This table gives the bulk modulus, longitudinal speed of sound and Debye temperature of 12 crystals of three elements as calculated with MACE-MPA-0 in MACE.

| crystal | structure | bulk modulus (GPa) | longitudinal speed of sound (km/s) | elastic Debye temperature (K) |
|---|---|---|---|---|
| FeNi2Mo | Pmmm | 193.6 | 5.824 | 443.50 |
| Co6NiPt | Pmm2 | 208.1 | 5.538 | 430.33 |
| Cr2AlCo | F-43m | 142.3 | 6.173 | 511.66 |
| Ti2NbN3 | Immm | 267.6 | 8.288 | 692.42 |
| V2HgS4 | spinel | 70.5 | 4.582 | 282.48 |
| YGa5N6 | Cm | 132.0 | 5.851 | 417.69 |
| CrFeRh2 | Pmmm | 180.7 | 5.605 | 438.56 |
| NiPd5Sn8 | P1 | 86.9 | 3.794 | 224.19 |
| La3Au3As4 | I-43d | 71.9 | 3.418 | 190.99 |
| Mg4Se3S | Pm-3m | 63.2 | 5.665 | 411.58 |
| Cd4Se3S | Pm-3m | 60.7 | 3.877 | 241.38 |
| ScIn3O6 | P-3m1 | 147.0 | 6.021 | 407.22 |

In most pairs of crystals, the one with the higher longitudinal speed of sound also has the higher Debye temperature. The tendency does not hold for ScIn3O6 compared with CrFeRh2. With 6.021 km/s its longitudinal speed of sound is higher than the 5.605 km/s of CrFeRh2, while its Debye temperature of 407.22 K is lower than 438.56 K. In the Debye temperature column, the top value is found for Ti2NbN3 and the bottom value for La3Au3As4, 692.42 K and 190.99 K respectively.